**Computed surface energy and work function across films with (11-20) faces**

For 13 films with (11-20) faces, I calculated surface energy and work function with LDA in GPAW 26.7.0, and the table collects them.

| crystal | crystal structure | film | surface energy (J/m²) | work function (eV) |
|---|---|---|---|---|
| Sn2AsI(11-20) | R-3m | 8.5 Å | 0.4 | 4.48 |
| TlPb(11-20) | R-3m | 5.1 Å | 0.5 | 4.18 |
| Li5InTl(11-20) | R3m | 4.6 Å | 0.7 | 3.16 |
| Si3Ge2C(11-20) | P3m1 | 5.4 Å | 0.9 | 5.03 |
| MgAl2(11-20) | P-3m1 | 5.9 Å | 0.9 | 4.03 |
| MgAg(11-20) | R-3m | 7.5 Å | 1.0 | 3.96 |
| Y3C2Br(11-20) | P-3m1 | 3.6 Å | 1.3 | 2.47 |
| CoAg(11-20) | WC type | 9.2 Å | 1.4 | 4.65 |
| Cu2Au(11-20) | CdI2 type | 4.1 Å | 1.6 | 5.02 |
| AlIr(11-20) | R-3m | 4.2 Å | 2.6 | 4.63 |
| SiC(11-20) | R-3m | 9.2 Å | 2.7 | 5.07 |
| Nb2N(11-20) | P-31m | 5.2 Å | 3.3 | 3.88 |
| HfTaC2(11-20) | R-3m | 7.9 Å | 3.9 | 3.97 |

SiC(11-20) has the largest work function here (5.07 eV), and Y3C2Br(11-20) the smallest (2.47 eV). For these crystals, knowing the surface energy tells you little about the work function.